**Crystals of three elements, Young's modulus and formation energy**

Calculated Young's modulus and formation energy for 6 crystals of three elements (PBE, Quantum ESPRESSO).

```
crystal,Young's modulus (GPa),formation energy (eV/atom)
MgTlH3 (cubic perovskite),69.1,0.070
Ge2N2O (Imm2),132.1,-0.500
Al4As3P (P-43m),104.5,-0.520
LiInTe2 (P-4m2),29.1,-0.626
Sc4InN5 (I4/m),317.4,-1.457
Sr4Se3S (Pm-3m),69.6,-2.085
```

No clear trend links the Young's modulus to the formation energy here. The highest formation energy in the table is that of MgTlH3 (0.070 eV/atom), the lowest that of Sr4Se3S (-2.085 eV/atom).